# Data on crystals of space group Imm2: band gaps

This table collects calculated band gaps for 12 crystals of space group Imm2, obtained with HSE06@PBE as implemented in GPAW 26.7.0. The crystal structures were relaxed with PBE before these calculations. Mean atomic masses were obtained from the formulas, not from the calculations.

\begin{tabular}{lrr}
\hline
crystal & mean atomic mass (u) & band gap (eV) \\
\hline
SnPb4Te4Se & 154 & 0.713 \\
Cd5Te2Se3 & 105 & 0.938 \\
Ga2In3As2P3 & 73 & 0.762 \\
Na2BiSbSeS3 & 69 & 0.608 \\
ZnCd2S3 & 64 & 2.163 \\
Zn2CdS3 & 57 & 2.563 \\
Mg4CdSe4S & 56 & 3.041 \\
AlB4Sb2As3 & 54 & 1.181 \\
HfAl2PbO6 & 54 & 4.516 \\
BaZrAl2O6 & 38 & 5.249 \\
Na2LiAg2F5 & 36 & 2.683 \\
Mg2Zn2SiGeO8 & 29 & 4.200 \\
\hline
\end{tabular}

Across the table, band gap and mean atomic mass tend to move in opposite directions: where the band gap is larger, the mean atomic mass is mostly lower. Compared with Na2LiAg2F5, HfAl2PbO6 has the larger band gap (4.516 eV against 2.683 eV), but its mean atomic mass, 54 u, is higher than the 36 u of Na2LiAg2F5. Taking only the 3 crystals that contain oxygen, the mean band gap comes to 4.655 eV. The remaining crystals give 1.628 eV.